Computed formation energy and lattice parameter a for crystals of the NiAs type

For 10 crystals of the NiAs type, the formation energy and lattice parameter a were calculated in CP2K with PBEsol, and the table collects the results. The mean atomic mass needed no calculation beyond the formula.

\begin{tabular}{lrrr}
\hline
crystal & formation energy (eV/atom) & mean atomic mass (u) & a (Å) \\
\hline
TiS & -1.6525 & 40 & 3.218 \\
TaN & -1.2604 & 97 & 2.888 \\
TaP & -0.9825 & 106 & 3.264 \\
TaS & -0.9337 & 107 & 3.223 \\
ZnS & -0.5711 & 49 & 3.574 \\
WN & -0.5060 & 99 & 2.822 \\
TaAs & -0.4771 & 128 & 3.351 \\
TiGe & -0.4475 & 60 & 3.560 \\
GaGe & 0.1226 & 71 & 3.993 \\
SiPb & 0.5467 & 118 & 3.954 \\
\hline
\end{tabular}

As a tendency, crystals with a higher formation energy also showed a larger lattice parameter a. This did not hold for WN and TaP. WN had a higher formation energy (-0.5060 eV/atom, against -0.9825 eV/atom for TaP), and yet its lattice parameter a was smaller: 2.822 Å against 3.264 Å. The tendency also failed for TaAs and ZnS. Here TaAs was the crystal with the higher formation energy, -0.4771 eV/atom compared with -0.5711 eV/atom, and still its lattice parameter a was smaller than that of ZnS: 3.351 Å against 3.574 Å. The mean lattice parameter a was 3.181 Å for the 4 crystals that contain tantalum, against 3.520 Å for the rest.